This entry recorded the band gap, volume per atom and formation energy of 10 crystals that contain gallium. All values were calculated at the revPBE level with VASP.

```
crystal   structure  band gap (eV)  volume per atom (Å³)  formation energy (eV/atom)
GaAuRe2      P4/mmm           0.00                15.444                      0.5211
GaFe2Au      P4/mmm           0.00                14.420                      0.0404
YSc2GaN4     I4/mmm           0.60                12.272                     -1.1391
YGaO3           R32           2.94                12.663                     -2.4229
ScGaO3          R32           3.58                11.268                     -2.4647
GaAuMo2      P4/mmm           0.00                16.116                      0.1676
ScGaN2         C2/m           1.25                10.931                     -0.7626
YScGa2O6         R3           3.26                11.885                     -2.4524
AlGaSbAs       P3m1           0.00                27.577                     -0.2428
GaAuRu2      P4/mmm           0.00                15.149                      0.1453
```

Crystals with a larger volume per atom tended to have a smaller band gap. The tendency did not hold for YScGa2O6 and ScGaN2. With a larger volume per atom (11.885 Å³ against 10.931 Å³), YScGa2O6 nevertheless had the larger band gap of the two (3.26 eV against 1.25 eV). A mean volume per atom of 11.589 Å³ was found for the 4 crystals that contain scandium, compared with 16.895 Å³ for the remainder.